**Computed Young's modulus and longitudinal speed of sound across crystals with the rock-salt structure**

Here you will find 16 crystals with the rock-salt structure together with their Young's modulus and longitudinal speed of sound. Every value comes from a PBE calculation run in SIESTA.

\begin{tabular}{lrr}
\hline
crystal & Young's modulus (GPa) & longitudinal speed of sound (km/s) \\
\hline
BaSe & 54 & 3.70 \\
SnTe & 73 & 3.72 \\
SnSe & 79 & 4.05 \\
BaS & 64 & 4.28 \\
SnS & 76 & 4.34 \\
ScSb & 90 & 4.60 \\
LaP & 112 & 5.14 \\
CdO & 152 & 5.26 \\
ScAs & 135 & 5.76 \\
HfC & 441 & 6.23 \\
TaC & 541 & 6.62 \\
ScP & 157 & 7.39 \\
CaO & 190 & 8.07 \\
NbC & 503 & 8.67 \\
VC & 517 & 10.05 \\
SiC & 463 & 11.24 \\
\hline
\end{tabular}

Among the crystals in the table, SiC has the highest longitudinal speed of sound at 11.24 km/s, and BaSe has the lowest at 3.70 km/s. Looking at longitudinal speed of sound and Young's modulus side by side, most crystals with a higher longitudinal speed of sound also show a higher Young's modulus. The trend does not hold for SiC and TaC. SiC has a higher longitudinal speed of sound than TaC (11.24 km/s and 6.62 km/s). Its Young's modulus of 463 GPa is still lower than the 541 GPa of TaC. ScP likewise does not follow the tendency when set against HfC. With 7.39 km/s, its longitudinal speed of sound is higher than the 6.23 km/s of HfC, while its Young's modulus is lower, at 157 GPa compared with 441 GPa. Averaged over the 5 crystals that contain carbon, the longitudinal speed of sound is 8.56 km/s. For the remaining crystals it is 5.12 km/s. Along VC 10.05 km/s, NbC 8.67 km/s, TaC 6.62 km/s, where one element descends its group, the longitudinal speed of sound drops steadily from one member to the next.